# Computed values of cohesive energies for crystals that contain indium

For 11 crystals that contain indium, the cohesive energies were calculated with PBEsol, using VASP, and are given below. All crystals were taken in structures that had already been relaxed with r2SCAN. Unlike the other columns, the mean atomic mass followed directly from the chemical formula.

```
crystal	cohesive energy (eV/atom)	mean atomic mass (u)
InAlN2 (P-4m2)	5.0	42
AlInBP3 (Cm)	4.4	41
AlInBAs3 (Cm)	4.0	63
Al3InAs4 (Amm2)	3.8	62
AlInAsP (P3m1)	3.8	62
Al2In2SbAs3 (Amm2)	3.5	79
InPSe2S2 (C2)	3.5	61
In2TeS4 (I4/m)	3.5	69
AlInSbAs (P3m1)	3.4	85
In2AsP (P-4m2)	3.4	84
LiInTe2 (P3m1)	3.0	94
```

In most cases, a higher cohesive energy went with a lower mean atomic mass. AlInBAs3 and InPSe2S2 went against this. With a cohesive energy of 4.0 eV/atom, AlInBAs3 exceeded InPSe2S2, at 3.5 eV/atom, yet the mean atomic mass of AlInBAs3 was 63 u and thus higher than the 61 u of InPSe2S2.